For 8 crystals of four elements, net spin moments per atom were calculated with LDA in VASP. The table sums up what came out. The geometries were taken as relaxed with PBE, a different method from the one used for these results. Unlike the other columns, mean atomic mass follows from the chemical formula alone.

```
crystal	net moment per atom (μB)	mean atomic mass (u)
Co2NiCu3Ir2 (P2)	0.494	93.95
Mn3Al3IrSn (P-6m2)	0.648	69.59
Fe2Co3NiP4 (Pmm2)	0.213	47.11
Sc2Ni2N3Cl3 (P-6m2)	0.201	35.57
NaFeAsO4 (Pnma)	0.574	31.11
MgTi2CoO6 (R3)	0.300	27.50
Li2Mn3CuO8 (R-3m)	0.547	26.45
Li2Mn3CoO8 (R-3m)	0.572	26.12
```

There is no obvious pattern connecting mean atomic mass with net spin moment per atom in the table. For net spin moment per atom, the range runs from 0.201 μB for Sc2Ni2N3Cl3 up to 0.648 μB for Mn3Al3IrSn.